For this screening we calculated the density and volume per atom of 8 crystals of the CsCl type using BLYP+D3(BJ) as implemented in VASP 6.6.1, and the results are collected in the table.

```
crystal,density (g/cm³),volume per atom (Å³)
PbSe,8.963,26.5
PbTe,8.193,33.9
TiCo,7.145,12.4
SnTe,7.089,28.9
AlCu,6.096,12.3
TiAl,4.165,14.9
KI,3.691,37.3
NaCl,2.473,19.6
```

We see no clear connection between the density and the volume per atom across these crystals. We compute density as mean atomic mass over volume per atom. Taking mass in u and volume in Å³, the ratio times 1.6605 gives g/cm³. A nearly equal density, 7.145 g/cm³ for TiCo and 7.089 g/cm³ for SnTe, does not mean a similar volume per atom: here it is 12.4 Å³ against 28.9 Å³. At the top of the range, the volume per atom of KI is largest, at 37.3 Å³. At the bottom sits AlCu, with 12.3 Å³.